Using VASP 6.6.1 at the TM level, the minimum direct gap and volume per atom were worked out for 9 crystals of three elements, as the table shows.

| crystal | minimum direct gap (eV) | volume per atom (Å³) |
|---|---|---|
| GeSiO3 (cubic perovskite) | 2.40 | 9.2 |
| Si2N2O (Cmc2_1) | 5.08 | 11.8 |
| ScGa5N6 (P3m1) | 1.96 | 12.0 |
| CaPbO3 (R-3) | 1.78 | 14.6 |
| Pb2Bi2O7 (Fd-3m) | 1.96 | 14.9 |
| KTaO3 (R-3) | 4.71 | 15.2 |
| Ba2SnO4 (I4/mmm) | 3.21 | 16.5 |
| LiInS2 (I-42d) | 2.43 | 22.3 |
| In2Se2S (Cm) | 0.51 | 27.6 |

At one end of the range was In2Se2S, with a volume per atom of 27.6 Å³. At the other was GeSiO3, with 9.2 Å³. Knowing the minimum direct gap of a crystal here said little about its volume per atom. Among the 6 crystals that contain oxygen, the volume per atom averaged 13.7 Å³, against 20.6 Å³ among the rest.